Calculations with PBEsol, performed in VASP 6.6.1, provide the Poisson's ratio, longitudinal speed of sound, transverse speed of sound and birefringence of the 17 crystals that contain oxygen shown below.

```
crystal	structure	Poisson's ratio	longitudinal speed of sound (km/s)	transverse speed of sound (km/s)	birefringence, extraordinary less ordinary index
NaReO4	I4_1/a	0.296	2.93	1.58	0.0281
RbKTc2O8	I-4	0.291	3.13	1.70	0.0371
KTcO4	I4_1/a	0.276	3.39	1.89	0.0468
Ba3SrO4	Pm-3m	0.282	4.80	2.65	0.0000
BeSeO4	I-4	0.165	4.47	2.83	0.0300
Ba2BiPO6	Fm-3m	0.292	5.72	3.10	0.0000
GeCO4	I-4	0.239	5.48	3.21	0.0091
Lu2AlGaO6	R3	0.309	6.14	3.23	-0.0648
Li8SeO3	Pm-3m	0.258	6.66	3.81	0.0000
Ba2HfTiO6	Fm-3m	0.242	6.59	3.85	0.0000
BaSrZrTiO6	F-43m	0.255	7.31	4.20	0.0000
TiGeO3	cubic perovskite	0.304	7.98	4.24	0.0000
MgZnO2	P4/mmm	0.267	7.57	4.27	0.0024
Ba2TiSiO6	Fm-3m	0.234	7.49	4.42	0.0000
Mg4SeO3	Pm-3m	0.211	7.60	4.60	0.0000
ScPO4	I4_1/amd	0.282	8.70	4.79	0.1398
Al3GaO6	R3	0.259	9.50	5.42	-0.0160
```

Crystals with a higher longitudinal speed of sound generally have a higher transverse speed of sound as well. Against this tendency, the transverse speed of sound of TiGeO3 is lower than that of Ba2TiSiO6, 4.24 km/s as opposed to 4.42 km/s, even though TiGeO3 has the higher longitudinal speed of sound of the two (7.98 km/s as opposed to 7.49 km/s). At 9.50 km/s, Al3GaO6 has the highest longitudinal speed of sound in the table, and NaReO4, at 2.93 km/s, has the lowest.